We calculated the formation energy and mean nearest-neighbour distance of 12 crystals of space group R-3m that contain ruthenium with PBEsol, using VASP. The table collects the results. Mean atomic mass is given for reference. It is determined by the formula, not computed.

```
crystal       mean atomic mass (u)  formation energy (eV/atom)  mean nearest-neighbour distance (Å)
AlRuN2                        39.0                       −0.34                                 2.04
Co2Ni2RuSi10                  41.1                       −0.50                                 2.29
FeRuSi4                       44.9                       −0.37                                 2.32
CoRuSi4                       45.4                       −0.45                                 2.30
Al4CuRu                       45.4                       −0.24                                 2.50
NiRu3Si8                      48.9                       −0.37                                 2.39
ZrRuN2                        55.1                       −0.91                                 2.17
Nb2NiRuSi2                    67.0                       −0.15                                 2.46
Cu3AgRu4                      87.8                        0.39                                 2.63
RhRu                         102.0                        0.05                                 2.66
Ru3Sn2                       108.1                        0.06                                 2.68
NiRuW4                       149.2                        0.82                                 2.49
```

The formation energy ranges from −0.91 eV/atom for ZrRuN2 up to 0.82 eV/atom for NiRuW4. Crystals with a higher formation energy mostly have a larger mean nearest-neighbour distance too. AlRuN2 and CoRuSi4 go against this. AlRuN2 has the higher formation energy, −0.34 eV/atom to −0.45 eV/atom, while its mean nearest-neighbour distance of 2.04 Å is smaller than the 2.30 Å of CoRuSi4.